# Calculated volume per atom and density for crystals of space group Cmmm that contain carbon

For this part of the report, 9 crystals of space group Cmmm that contain carbon were calculated with r2SCAN in the unnamed plane-wave code, and their volume per atom and density are given in the table.

```
crystal  volume per atom (Å³)  density (g/cm³)
W4C3                   11.234           16.290
TiTa3C4                10.881           12.185
Zr3NbC4                12.550            6.857
Zr4C3O                 12.832            6.744
Zr3VC4                 12.013            6.439
ZrTi3C4                10.904            5.385
BaMgC4                 19.655            2.952
SrMgC4                 17.045            2.597
CaMgC4                 15.123            2.057
```

At the top end, the volume per atom of BaMgC4 was 19.655 Å³. At the bottom end was TiTa3C4, with a volume per atom of 10.881 Å³. When the crystals were compared, those with a larger volume per atom mostly had a lower density. The trend was broken by Zr3NbC4 and ZrTi3C4: although the volume per atom of Zr3NbC4 (12.550 Å³) was larger than that of ZrTi3C4 (10.904 Å³), its density (6.857 g/cm³) was higher than that of ZrTi3C4 (5.385 g/cm³). The higher density of Zr3NbC4 came from its heavier atoms. Its mean atomic mass was 52 u, compared with 35 u for ZrTi3C4, and this outweighed its larger volume per atom.